# Numerical experiment: distance to the site's neighbours and change in volume per atom of point defects in crystals that contain nitrogen

For each of 8 point defects in crystals that contain nitrogen, the distance to the site's neighbours and change in volume per atom were calculated with PBEsol in the unnamed plane-wave code and entered in the table below.

| crystal | crystal structure | defect | mean distance to neighbours (Å) | change in volume (%) |
|---|---|---|---|---|
| Sc5GaN6 | P-3m1 | Ti-doped, cell of 48 atoms | 2.149 | -0.981 |
| Hf2Ti3N5 | I4/mmm | S-doped, cell of 50 atoms | 2.383 | 2.036 |
| Y2Sc2In3N7 | Imm2 | 14.3% C | 2.354 | 1.482 |
| AlGa7N8 | P3m1 | 4.17% C | 1.954 | 0.447 |
| AlN | rock salt | 3.7% C | 2.027 | 0.636 |
| PtN2 | Pa-3 | Te-doped, cell of 24 atoms | 2.242 | 4.830 |
| InN | wurtzite | P-doped, cell of 48 atoms | 1.706 | -1.622 |
| AcN | wurtzite | 8.33% Si | 2.991 | 3.513 |

Of the crystals in the table, Te-doped PtN2 has the largest change in volume per atom, at 4.830 %, and P-doped InN the smallest, at -1.622 %. The change in volume per atom and the distance to the site's neighbours broadly go together: crystals whose change in volume per atom is larger mostly have a larger distance to the site's neighbours. The tendency fails for Te-doped PtN2 relative to S-doped Hf2Ti3N5: the change in volume per atom is larger for Te-doped PtN2 (4.830 %, as against 2.036 %), whereas the distance to the site's neighbours is smaller (2.242 Å, as against 2.383 Å).